For each of 8 sheets that contain tellurium, the table records the ionisation energy, band gap and electron affinity as calculated with r2SCAN in VASP. The crystal structures had previously been relaxed with PBE.

| crystal | ionisation energy (eV) | band gap (eV) | electron affinity (eV) |
|---|---|---|---|
| Sc2Te2Se | 5.69 | 1.037 | 4.65 |
| Bi2Te3 | 5.68 | 1.250 | 4.43 |
| GaBiTe2Se | 5.60 | 1.238 | 4.36 |
| ZrHfTeSeS2 | 5.54 | 0.320 | 5.22 |
| MoTeSe | 5.19 | 1.269 | 3.92 |
| Sb2Te3 | 5.07 | 0.903 | 4.17 |
| As2Te3 | 4.93 | 0.694 | 4.24 |
| WMoTe4 | 4.92 | 1.164 | 3.76 |

On the whole, the ionisation energy is higher where the electron affinity is larger. Compared with Bi2Te3, ZrHfTeSeS2 has the larger electron affinity (5.22 eV against 4.43 eV) and yet the lower ionisation energy (5.54 eV against 5.68 eV). Another exception concerns As2Te3 and MoTeSe. Of the two, As2Te3 has the larger electron affinity, 4.24 eV as opposed to 3.92 eV, whereas its ionisation energy is lower: 4.93 eV for As2Te3 and 5.19 eV for MoTeSe. The 4 crystals that contain selenium have a mean ionisation energy of 5.50 eV, against 5.15 eV for the others. In this table the highest ionisation energy belongs to Sc2Te2Se (5.69 eV) and the lowest to WMoTe4 (4.92 eV).